Calculated density of states near the Fermi level and Fermi velocity of crystals that contain tellurium

Listed here are the density of states near the Fermi level and Fermi velocity of 7 crystals that contain tellurium, as obtained from PBE calculations run in GPAW. Before these calculations, all structures were relaxed with PBE+D3(BJ). The mean atomic mass column needs no calculation, since it follows from the formula alone.

\begin{tabular}{lrrrr}
\hline
crystal & structure & DOS within 0.2 eV of the Fermi level (states/eV per atom) & mean Fermi velocity (×10⁵ m/s) & mean atomic mass (u) \\
\hline
HfTeSe & P3m1 & 0.2 & 4.16 & 128.4 \\
NiTe2 & CdI2 type & 0.5 & 6.06 & 104.6 \\
ReTeS & R3m & 0.7 & 3.21 & 115.3 \\
SnTeSe & P3m1 & 0.5 & 7.21 & 108.4 \\
FeTe & P4/nmm & 0.7 & 3.12 & 91.7 \\
Pt2TeS & R3m & 0.5 & 6.55 & 137.5 \\
NbTeS & R3m & 1.0 & 2.20 & 84.2 \\
\hline
\end{tabular}

Of the crystals in the table, SnTeSe has the highest Fermi velocity (7.21 ×10⁵ m/s) and NbTeS the lowest (2.20 ×10⁵ m/s). As a rule, the density of states near the Fermi level is lower where the Fermi velocity is higher, though the rule is not strict. Compare SnTeSe with HfTeSe. The Fermi velocity of SnTeSe is higher (7.21 ×10⁵ m/s against 4.16 ×10⁵ m/s), while its density of states near the Fermi level is higher (0.5 states/eV per atom against 0.2 states/eV per atom), contrary to the tendency.